For 9 crystals that contain oxygen, the table gives the band gaps. These are calculated values, obtained with LDA in GPAW. The atomic positions and cell shapes come from an earlier relaxation with PBEsol. Note the difference in origin: the mean atomic mass follows from the formula, while the other values were calculated.

| crystal | structure | band gap (eV) | mean atomic mass (u) |
|---|---|---|---|
| HfO2 | P4_2/mnm | 3.8 | 70.16 |
| TaGaO4 | P2/c | 3.4 | 52.44 |
| NaLiTa2O6 | Cmmm | 2.2 | 48.78 |
| Ba2VMnO6 | Pmm2 | 0.0 | 47.65 |
| GaCuO2 | Pna2_1 | 0.2 | 41.32 |
| ZnO | rock salt | 0.9 | 40.69 |
| SiGe2SnO8 | Cmmm | 1.7 | 35.00 |
| BeSO4 | I-4 | 6.8 | 17.51 |
| KBe2BO3F2 | R32 | 6.0 | 17.10 |

Of all the crystals in the table, BeSO4 has the largest band gap, 6.8 eV, and Ba2VMnO6 the smallest, 0.0 eV. The band gap and the mean atomic mass do not appear to be related in any clear way here.